# Arsenic interstitials: defect formation energy and maximum gap near the Fermi level

Calculated defect formation energy and maximum gap near the Fermi level are given for 7 arsenic interstitials, using r2SCAN as implemented in VASP 6.6.1.

```
crystal     crystal structure                             defect  defect formation energy (eV)  max. gap near the Fermi level (eV)
AlAs              zinc blende  As interstitial, cell of 33 atoms                         5.083                                0.47
Al4AsP3                    Cm  As interstitial, cell of 49 atoms                         3.947                                1.01
AlGa5As3P3                 Pm  As interstitial, cell of 25 atoms                         3.932                                0.64
NaMgAs                 P4/nmm  As interstitial, cell of 49 atoms                         1.949                                0.45
CdAs2                  I4_122  As interstitial, cell of 25 atoms                         1.912                                0.24
Ba2ZnAsN               P2_1/m  As interstitial, cell of 31 atoms                         1.646                                0.99
Tl3AsSe3                  R3m  As interstitial, cell of 29 atoms                         1.354                                0.66
```

With 5.083 eV, the defect formation energy of the As interstitial in AlAs is the highest in the set. At the other end, the As interstitial in Tl3AsSe3 has 1.354 eV. Within this table, maximum gap near the Fermi level gives little indication of defect formation energy. On average, defect formation energy is 4.321 eV for the 3 crystals that contain aluminium and 1.715 eV for the rest.

Here the defects carry no charge, and their energies assume atoms are exchanged with the pure elements.